## Crystals of four elements: calculated effective hole mass, elastic constant C12, elastic constant C11 and elastic constant C44

For 6 crystals of four elements we calculated the effective hole mass, elastic constant C12, elastic constant C11 and elastic constant C44 with PBEsol, using VASP 6.6.1. The results are collected in the table below.

| crystal | structure | hole mass (mₑ) | C12 (GPa) | C11 (GPa) | C44 (GPa) |
|---|---|---|---|---|---|
| Cs2Mg2SbP | P4mm | 0.58 | 7 | 55 | 11 |
| K3NaTe2O6 | P-3 | 1.94 | 25 | 58 | 14 |
| MgCd2Te2Se | P3m1 | 0.21 | 33 | 66 | 12 |
| Zn2Cd2TeSe3 | P3m1 | 0.19 | 42 | 78 | 16 |
| AlGa3InP5 | R3m | 0.27 | 49 | 149 | 40 |
| MgTiGaIr | F-43m | 0.71 | 146 | 191 | 116 |

There is no clear connection here between elastic constant C11 and effective hole mass. Of the crystals listed, K3NaTe2O6 has the largest effective hole mass (1.94 mₑ) and Zn2Cd2TeSe3 has the smallest effective hole mass (0.19 mₑ).

Calculations of this kind do not tell us whether all of these crystals can be made, and some of them exist only on paper.